**Results for point defects in crystals that contain iodine: maximum shift of a host atom and outward shift of the neighbours**

For 13 point defects in crystals that contain iodine, the maximum shift of a host atom and outward shift of the neighbours were calculated with PBE using GPAW 26.7.0. The results are given in the table below.

```
crystal     crystal structure                                                                   defect  max. shift of a host atom (Å)  mean outward shift of neighbours (Å)
Cd2PI                    P3m1                                              P vacancy, cell of 35 atoms                           2.76                                -0.402
Cs2HfI6                 Fm-3m                                             Hf vacancy, cell of 35 atoms                           1.93                                -0.034
Zn2PI                       –                                       I vacancy, sheet, cell of 35 atoms                           0.79                                -0.632
Sr2TlAsI2               P-6m2  As vacancy, +0.75% biaxial strain in the (0001) plane, cell of 23 atoms                           0.65                                 0.253
K4I3Cl                  Pm-3m                       K vacancy (next to 2 Cl and 4 I), cell of 31 atoms                           0.40                                 0.117
BaI2                    P-62m                                I vacancy (4-fold site), cell of 26 atoms                           0.30                                -0.174
Ca3PI3                  Pm-3m                                              P vacancy, cell of 27 atoms                           0.29                                 0.292
CsI                 CsCl type                                             Cs vacancy, cell of 31 atoms                           0.25                                 0.129
GeI2                        –                                       I vacancy, sheet, cell of 35 atoms                           0.24                                -0.141
Y2C2IBr                     –                         Y vacancy (site 1 of 2), sheet, cell of 23 atoms                           0.20                                 0.102
SrI2                     Pnma                                             Sr vacancy, cell of 23 atoms                           0.18                                 0.039
Li4PbSe2I2             P4/mmm                         Pb-on-I antisite (4-fold site), cell of 36 atoms                           0.15                                -0.077
TlI                 rock salt                                             Tl vacancy, cell of 31 atoms                           0.08                                 0.054
```

With 0.292 Å, the P vacancy in Ca3PI3 showed the largest outward shift of the neighbours of all entries. At the other end, the outward shift of the neighbours of the I vacancy in Zn2PI was -0.632 Å. In this set of crystals, the outward shift of the neighbours varied without any apparent dependence on the maximum shift of a host atom.